### Computed minimum direct gap and effective electron mass for crystals of four elements

The entries in the table are the minimum direct gap and effective electron mass of 9 crystals of four elements, computed with PBEsol in CP2K 2026.2. The crystal structures used here had been relaxed beforehand with r2SCAN. No calculation enters the mean atomic mass. It follows from the formula of each crystal.

```json
[
  {"crystal": "CaMgC2O6", "structure": "R-3", "minimum direct gap (eV)": 5.513, "electron mass (mₑ)": 1.87, "mean atomic mass (u)": 18.4},
  {"crystal": "Li2ZrTeO6", "structure": "R3", "minimum direct gap (eV)": 3.418, "electron mass (mₑ)": 0.78, "mean atomic mass (u)": 32.9},
  {"crystal": "LiHf2AlO6", "structure": "Pmm2", "minimum direct gap (eV)": 2.627, "electron mass (mₑ)": 0.49, "mean atomic mass (u)": 48.7},
  {"crystal": "BaSrZr2O6", "structure": "P4/mmm", "minimum direct gap (eV)": 3.458, "electron mass (mₑ)": 0.48, "mean atomic mass (u)": 50.3},
  {"crystal": "Rb2YAgCl6", "structure": "Fm-3m", "minimum direct gap (eV)": 3.904, "electron mass (mₑ)": 0.37, "mean atomic mass (u)": 58.0},
  {"crystal": "Ba3Zr2HfO9", "structure": "P4/mmm", "minimum direct gap (eV)": 3.387, "electron mass (mₑ)": 0.46, "mean atomic mass (u)": 61.1},
  {"crystal": "BaZr2PbO6", "structure": "Fm-3m", "minimum direct gap (eV)": 3.162, "electron mass (mₑ)": 0.35, "mean atomic mass (u)": 62.3},
  {"crystal": "SrPt2PbO6", "structure": "P-6m2", "minimum direct gap (eV)": 1.436, "electron mass (mₑ)": 0.72, "mean atomic mass (u)": 78.1},
  {"crystal": "ZrPbBi2O6", "structure": "Pmm2", "minimum direct gap (eV)": 1.078, "electron mass (mₑ)": 0.60, "mean atomic mass (u)": 81.2}
]
```

The minimum direct gap ranges from 1.078 eV for ZrPbBi2O6 to 5.513 eV for CaMgC2O6. On the whole, the mean atomic mass is lower where the minimum direct gap is larger. An exception is found in Rb2YAgCl6 and Li2ZrTeO6, where the crystal with the larger minimum direct gap, Rb2YAgCl6 (3.904 eV against 3.418 eV), has the higher mean atomic mass, 58.0 u against 32.9 u. Another case of this kind is Ba3Zr2HfO9 compared with LiHf2AlO6. Although the minimum direct gap of Ba3Zr2HfO9 (3.387 eV) is larger than that of LiHf2AlO6 (2.627 eV), the mean atomic mass of Ba3Zr2HfO9 (61.1 u) is higher than that of LiHf2AlO6 (48.7 u). Li2ZrTeO6 and Ba3Zr2HfO9 have nearly the same minimum direct gap (3.418 eV and 3.387 eV), but clearly different values of mean atomic mass, 32.9 u and 61.1 u. If we separate the 3 crystals that contain lead from the others, their mean minimum direct gap is 1.892 eV against 3.718 eV.

These results say nothing about whether all of the crystals can be made. A number of them exist only on paper.